We consider here 13 crystals of space group Pmm2 that contain silicon, whose Debye temperature, formation energy and shear modulus were computed with PET-OMat-S in UPET 0.3.1 and are listed in the table that follows. Calculations of this kind do not reveal whether all of these crystals can actually be made, and some of them exist only on paper.

```
crystal,elastic Debye temperature (K),formation energy (eV/atom),shear modulus (GPa)
Ti3WSi4,428.14,-0.3943,61
RuMoSiGe,365.85,-0.1810,61
Ti2TaNbSi8,515.68,-0.4586,81
TiTaSiGe,327.17,-0.3187,52
La4Mn3FeSi4,260.58,-0.5271,29
TaWSiC,387.82,-0.0437,95
PdIrSi2,348.60,-0.5040,66
Zr2PdPtSiGe,326.26,-0.8949,58
TiMoSi2,509.62,-0.3919,80
La2Pt2SiGe,184.85,-1.1275,23
TiTaSi2,333.90,-0.3826,48
ZnSiSbP,312.00,-0.0466,32
NiIrSi2,416.94,-0.5020,85
```

The Debye temperature and the shear modulus broadly rise together: where the one is higher, the other is usually higher as well. The tendency does not hold for TiMoSi2 and TaWSiC. Although the Debye temperature of TiMoSi2 is higher (509.62 K as against 387.82 K), its shear modulus of 80 GPa is lower than the 95 GPa of TaWSiC.